Calculated values of volume per atom and density across crystals that contain gallium

For 12 crystals that contain gallium, we calculated the volume per atom and density with PBE, using the unnamed code, and the results are collected in the table below.

```json
[
  {"crystal": "Cs3Ga (Cu3Au type)", "volume per atom (Å³)": 67.8, "density (g/cm³)": 2.87},
  {"crystal": "Ga2GeO3 (P4/mmm)", "volume per atom (Å³)": 18.0, "density (g/cm³)": 3.99},
  {"crystal": "Al2GaN3 (P3m1)", "volume per atom (Å³)": 11.0, "density (g/cm³)": 4.16},
  {"crystal": "Al3GaSb4 (P-43m)", "volume per atom (Å³)": 30.1, "density (g/cm³)": 4.39},
  {"crystal": "Ga2O3 (I4/mmm)", "volume per atom (Å³)": 13.2, "density (g/cm³)": 4.71},
  {"crystal": "Ga4As3P (P-43m)", "volume per atom (Å³)": 22.9, "density (g/cm³)": 4.84},
  {"crystal": "Ga4O (Pm-3m)", "volume per atom (Å³)": 17.8, "density (g/cm³)": 5.51},
  {"crystal": "Al2Ga3N5 (I4/mmm)", "volume per atom (Å³)": 9.2, "density (g/cm³)": 6.00},
  {"crystal": "GaSnAs (P-6m2)", "volume per atom (Å³)": 23.7, "density (g/cm³)": 6.15},
  {"crystal": "Ga2O3 (corundum)", "volume per atom (Å³)": 10.1, "density (g/cm³)": 6.19},
  {"crystal": "Ga2SnO2 (P3m1)", "volume per atom (Å³)": 15.3, "density (g/cm³)": 6.28},
  {"crystal": "GaSb3 (Pm-3n)", "volume per atom (Å³)": 26.5, "density (g/cm³)": 6.83}
]
```

No clear connection between the density and the volume per atom emerges from these values. Since density is the mean atomic mass divided by the volume per atom, it can be computed directly from these two values. With u and Å³ as units, a factor of 1.6605 converts the result to g/cm³. The highest density in the table belongs to GaSb3 (6.83 g/cm³), and the lowest belongs to Cs3Ga (2.87 g/cm³).

PBE usually gives volumes slightly larger than measured ones, and so densities that are slightly too low.